## Defect formation energy and maximum shift of a host atom for a set of point defects in crystals that contain nitrogen

Using SevenNet-0 in SevenNet, we obtain the defect formation energy and maximum shift of a host atom of 10 point defects in crystals that contain nitrogen. The table below lists the results.

| crystal | crystal structure | defect | defect formation energy (eV) | max. shift of a host atom (Å) |
|---|---|---|---|---|
| Ti4AlInN2 | P-6m2 | Al interstitial, cell of 33 atoms | 1.7 | 1.69 |
| In3P2N | P3m1 | In vacancy (next to 1 N), +0.8% biaxial strain in the (0001) plane, cell of 23 atoms | 2.2 | 0.39 |
| ZrNbCN | R3m | C vacancy, cell of 27 atoms | 1.2 | 0.09 |
| Zr3Ti4N7 | C2/m | N vacancy (site 4 of 4), cell of 41 atoms | 3.1 | 0.07 |
| TaNbN2 | P31m | N vacancy (next to 3 Nb and 2 Ta), cell of 35 atoms | 2.1 | 0.17 |
| H4NF | P6_3mc | H vacancy (site 2 of 2), cell of 35 atoms | 3.0 | 0.36 |
| TiNb2MoN4 | P2/m | H interstitial, cell of 33 atoms | 1.6 | 0.28 |
| HfN | rock salt | N interstitial, cell of 33 atoms | 1.5 | 0.38 |
| Sc4InN3 | P6_3/mmc | N vacancy (site 2 of 2), cell of 47 atoms | 4.1 | 0.17 |
| Ta3Nb4VN8 | Cm | V-on-Nb antisite (site 4 of 4), cell of 32 atoms | 0.4 | 0.06 |

The Al interstitial in Ti4AlInN2 has the largest maximum shift of a host atom in the table, 1.69 Å, and the V-on-Nb antisite in Ta3Nb4VN8 has the smallest, 0.06 Å. The table shows no clear relation between the maximum shift of a host atom and the defect formation energy. The defects are neutral, and their energies refer to atoms exchanged with the pure elements.